The band gaps shown for these 6 crystals that contain titanium come from r2SCAN calculations run in VASP 6.6.1. Relaxation of the crystal structures was done first, with LDA. Mean atomic masses come from the chemical formulas, not from the calculations.

```
crystal                 band gap (eV)  mean atomic mass (u)
BaTiO3 (Amm2)                     2.5                    47
Sr2TiSnO6 (P4mm)                  3.6                    44
Ba2SrCaTi4O12 (I4/mmm)            2.3                    39
TiCoSi4 (Amm2)                    0.0                    37
ZrTi4N5 (I4/mmm)                  0.0                    35
LiTiS2 (P-3m1)                    0.0                    30
```

- A higher mean atomic mass mostly goes with a larger band gap.
- One exception is BaTiO3. It has a higher mean atomic mass than Sr2TiSnO6, 47 u against 44 u, but a smaller band gap, 2.5 eV against 3.6 eV.
- For the 3 crystals that contain oxygen, the mean band gap comes to 2.8 eV. For the others it comes to 0.0 eV.